Calculated effective hole mass, band gap and effective electron mass of crystals that contain selenium

The table below lists the effective hole mass, band gap and effective electron mass of 9 crystals that contain selenium, as calculated with PBEsol+D3(BJ) in GPAW. The atomic positions and cell shapes had been optimized beforehand with r2SCAN. The mean atomic mass is not a result of the calculations but follows directly from the chemical formula.

| crystal | mean atomic mass (u) | hole mass (mₑ) | band gap (eV) | electron mass (mₑ) |
|---|---|---|---|---|
| ZnCd3Se4 (Pm) | 89.8 | 0.18 | 0.53 | 0.1 |
| ZnCdSe2 (P3m1) | 83.9 | 0.20 | 0.60 | 0.1 |
| Ag6SbPSe6 (R3) | 91.0 | 0.56 | 0.76 | 0.4 |
| BeCd4Se5 (I-4) | 85.4 | 0.21 | 0.89 | 0.1 |
| ZnCd5SeS5 (P31m) | 72.2 | 0.31 | 0.96 | 0.1 |
| In2CdSe2S2 (C2) | 80.6 | 0.33 | 1.12 | 0.1 |
| Be3HgSe2S2 (Pmm2) | 56.2 | 0.63 | 1.38 | 0.2 |
| Zn4BeSe5 (I-4) | 66.5 | 0.26 | 1.66 | 0.1 |
| Cu2B2SeS3 (C2) | 40.5 | 0.49 | 1.67 | 0.5 |

A larger band gap is usually accompanied by a lower mean atomic mass in this table. Not every crystal fits. Ag6SbPSe6 has a larger band gap than ZnCd3Se4 (0.76 eV against 0.53 eV), but a higher mean atomic mass (91.0 u against 89.8 u). Averaged over the 5 crystals that contain cadmium, the band gap is 0.82 eV. For the remaining crystals the average is 1.37 eV. Measured band gaps are usually larger than those obtained with PBEsol+D3(BJ). Calculations of this kind do not show whether all of these crystals can be made, and some of them exist only on paper.